Using VASP at the PBE+D3(BJ) level, I obtained the band gaps for 11 crystals that contain oxygen, as tabulated below. All structures were relaxed with PBEsol prior to the calculations reported here. I list the mean atomic mass for reference. It follows from the chemical formula rather than from the calculations.

```
crystal	structure	mean atomic mass (u)	band gap (eV)
Si2N2O	Cmc2_1	20	5.042
MgGeO3	R-3	29	3.976
Zn4AsPH2O10	P1	29	2.870
AlInO3	R3c	38	2.521
ZnGa4CdO8	F-43m	42	2.080
MgZnCdO3	P3m1	42	1.129
GeSnO4	P2_1/c	43	1.004
InCuO2	R-3m	53	0.426
Cu2As2O7	C2/m	35	0.000
InAgO	P-42m	80	0.000
In2CuSnO6	P-6m2	51	0.000
```

I observe a tendency for the band gap to decrease as the mean atomic mass increases, with some exceptions. Compare GeSnO4 and Cu2As2O7. The mean atomic mass of GeSnO4 is higher (43 u against 35 u), but its band gap is larger (1.004 eV against 0.000 eV), contrary to the tendency. I find a mean band gap of 0.142 eV for the 3 crystals that contain copper, and of 2.328 eV for all others.